This entry collects calculated values of the longitudinal speed of sound, density, volume per atom and Young's modulus for 11 crystals that contain ruthenium. All calculations were carried out in UPET 0.3.1 at the PET-OMat-S level.

```
crystal        structure  longitudinal speed of sound (km/s)  density (g/cm³)  volume per atom (Å³)  Young's modulus (GPa)
NiPd2RuSi8            Cm                                 5.5              5.4                 15.17                     54
NiPdRuSi6           Imm2                                 5.7              5.4                 14.81                     65
TiNbAl3PtRu4        Amm2                                 5.9              9.4                 14.57                    249
NiRu2Mo            P-6m2                                 5.9             10.8                 13.65                    273
VRu            CsCl type                                 5.9              9.3                 13.58                    187
ScRuBi2O6             R3                                 4.6              8.2                 13.42                    118
Al4NiRu3           Im-3m                                 6.7              7.4                 13.18                    266
NiRu3         Cu3Au type                                 6.3             11.4                 13.13                    361
Al2NiRu          Heusler                                 6.5              6.9                 12.77                    218
Cu3Ru               C2/m                                 5.1              9.7                 12.49                    163
Co2NiRhRu             Cm                                 5.4             10.5                 12.06                    259
```

Crystals with a higher density tend, on the whole, to have a higher Young's modulus as well. Cu3Ru and Al4NiRu3 illustrate that the relation is not strict: Cu3Ru has the higher density of the two (9.7 g/cm³ against 7.4 g/cm³), yet the lower Young's modulus (163 GPa against 266 GPa).